Calculated density and density of states near the Fermi level for crystals of space group R-3m that contain nitrogen

SIESTA 5.4.2 calculations at the LDA level gave the density and density of states near the Fermi level of the 11 crystals of space group R-3m that contain nitrogen listed here. No calculation enters the mean atomic mass, which follows from the formula. The densities are probably slightly high, since LDA usually gives slightly smaller volumes than measured.

```
crystal,density (g/cm³),mean atomic mass (u),DOS within 0.2 eV of the Fermi level (states/eV per atom)
Ca2N,2.4,31.4,0.290
ScTiN2,5.1,30.2,0.305
TiSnN2,6.8,48.6,0.169
Zr2CN,7.1,52.1,0.248
Zr2NO,7.6,53.1,0.371
Cd2NF,7.8,64.5,0.166
Nb5CN4,8.4,53.3,0.425
Hf3Nb2N5,12.1,79.1,0.327
Hf4TaC2N3,14.2,96.1,0.275
Ta2N,16.2,125.3,0.583
W2N,18.0,127.2,0.533
```

The density ranges from 2.4 g/cm³ for Ca2N to 18.0 g/cm³ for W2N. Mean atomic mass and density mostly rise together here. One exception: Ca2N has a higher mean atomic mass than ScTiN2 (31.4 u against 30.2 u), while its density is lower (2.4 g/cm³ against 5.1 g/cm³). Ca2N has heavier atoms than ScTiN2 but is still less dense. The cause is the larger room each atom of Ca2N takes up, 21.92 Å³ compared with 9.89 Å³.